For 9 crystals that contain nitrogen, the volume per atom and density were computed with PBE. The program used was VASP. The table summarises the results. The column of mean atomic masses requires no calculation of this kind, since it is determined by the formula alone.

| crystal | structure | volume per atom (Å³) | density (g/cm³) | mean atomic mass (u) |
|---|---|---|---|---|
| Ca4Ge2N | P-3m1 | 24.9 | 3.04 | 45.65 |
| B3N | Cmcm | 9.3 | 2.07 | 11.61 |
| Ta4N | P-43m | 17.1 | 14.30 | 147.56 |
| Ga4SbN3 | I-42m | 15.3 | 5.99 | 55.33 |
| Mg2Si3N3 | P3m1 | 13.1 | 2.78 | 21.86 |
| ZrTi3N4 | Pm-3m | 10.3 | 5.85 | 36.36 |
| ZnSnN2 | Pmc2_1 | 13.9 | 6.33 | 53.03 |
| ZrNb2N3 | P3m1 | 14.1 | 6.26 | 53.18 |
| MoN2 | P4/mbm | 8.6 | 7.96 | 41.32 |

Broadly speaking, the density increases with the mean atomic mass in this set, so that a higher mean atomic mass generally means a higher density. The tendency does not hold for every pair. Compare Ga4SbN3 and MoN2: Ga4SbN3 has the higher mean atomic mass (55.33 u against 41.32 u), while its density is lower (5.99 g/cm³ against 7.96 g/cm³). Ga4SbN3 is less dense than MoN2 even though its atoms are heavier. The reason is that they take up more room, with a volume per atom of 15.3 Å³ against 8.6 Å³. Density is the mean atomic mass divided by the volume per atom, so the larger volume more than offsets the heavier atoms. The density ranges from 2.07 g/cm³ for B3N to 14.30 g/cm³ for Ta4N.